# Computed maximum atomic spin moment and degree of spin polarisation near the Fermi level of crystals with the cubic Laves structure

The table lists 7 crystals with the cubic Laves structure together with their maximum atomic spin moment and degree of spin polarisation near the Fermi level, calculated with r2SCAN in the unnamed code. The column of mean atomic masses does not derive from the calculations. It follows from the composition given by the formula.

| crystal | max. spin moment of an atom (μB) | mean atomic mass (u) | degree of spin polarisation (%) |
|---|---|---|---|
| HfCo2 | 1.342 | 98.79 | 1.16 |
| TiZn2 | 1.047 | 59.54 | 20.21 |
| TaCo2 | 1.517 | 99.61 | 24.41 |
| ErAl2 | 3.022 | 73.74 | 49.32 |
| ScCo2 | 1.526 | 54.27 | 59.05 |
| LuCo2 | 1.519 | 97.61 | 66.70 |
| DyAl2 | 4.803 | 72.15 | 70.73 |

The highest degree of spin polarisation near the Fermi level in the table belongs to DyAl2, with 70.73 %, and the lowest to HfCo2, with 1.16 %. A higher degree of spin polarisation near the Fermi level goes, as a rule, with a larger maximum atomic spin moment. The tendency does not hold for LuCo2 and ErAl2. With a degree of spin polarisation near the Fermi level of 66.70 %, LuCo2 exceeds ErAl2 (49.32 %), but the maximum atomic spin moment of LuCo2, 1.519 μB, is smaller than that of ErAl2, 3.022 μB.